We calculated the density of states near the Fermi level, work function and mean nearest-neighbour distance of 9 films with (010) faces at the PBEsol level with VASP. The values are listed in the table below.

| crystal | crystal structure | film | DOS within 0.2 eV of the Fermi level (states/eV per atom) | work function (eV) | mean nearest-neighbour distance (Å) |
|---|---|---|---|---|---|
| W5Mo(010) | Cmmm | 8.9 Å | 0.7 | 4.9 | 2.6671 |
| VMo3(010) | Cmmm | 6.6 Å | 1.1 | 4.8 | 2.6104 |
| NiPtGe2(010) | Pmc2_1 | 17.9 Å | 0.4 | 4.8 | 2.3921 |
| Ti5Si2Ge8(010) | – | 11 Å, Si at the surface | 0.5 | 4.6 | 2.5865 |
| PdPtTe2(010) | P2_1/m | 8.0 Å | 0.4 | 4.6 | 2.5838 |
| Pd2SiGe(010) | P2_1/m | 5.2 Å | 0.4 | 4.6 | 2.4008 |
| TiSi2(010) | Fddd | 8.2 Å | 0.5 | 4.6 | 2.4928 |
| Ti2SiGe(010) | C2/m | 7.3 Å | 0.8 | 4.0 | 2.6129 |
| CsRb(010) | – | 13 Å, Cs at the surface | 1.1 | 2.2 | 4.9685 |

Across the table, the mean nearest-neighbour distance is largest for CsRb(010) (4.9685 Å) and smallest for NiPtGe2(010) (2.3921 Å). Crystals with a higher density of states near the Fermi level generally also have a larger mean nearest-neighbour distance, although the trend is not without exceptions. VMo3(010) and W5Mo(010) depart from this trend: VMo3(010) has the higher density of states near the Fermi level (1.1 states/eV per atom against 0.7 states/eV per atom), yet its mean nearest-neighbour distance is smaller (2.6104 Å against 2.6671 Å).